Calculated band gaps for crystals of space group Pa-3

The table below covers 6 crystals of space group Pa-3. The band gaps in it were calculated with r2SCAN, using VASP. Just so it's clear, the relaxation of the structures was done earlier, with PBEsol. You get the mean atomic mass straight from the formula, so it isn't a calculated result.

```
crystal  band gap (eV)  mean atomic mass (u)
FeS2              0.61                  40.0
PtAs2             0.42                 115.0
AlSb              0.31                  74.4
TaTe2             0.00                 145.4
PtSb2             0.00                 146.2
PtBi2             0.00                 204.3
```

If you sort by band gap, the mean atomic mass mostly goes down, so a larger band gap tends to come with a lower mean atomic mass. Against the trend, PtAs2 has a larger band gap than AlSb, 0.42 eV against 0.31 eV, and a mean atomic mass that is higher, 115.0 u against 74.4 u.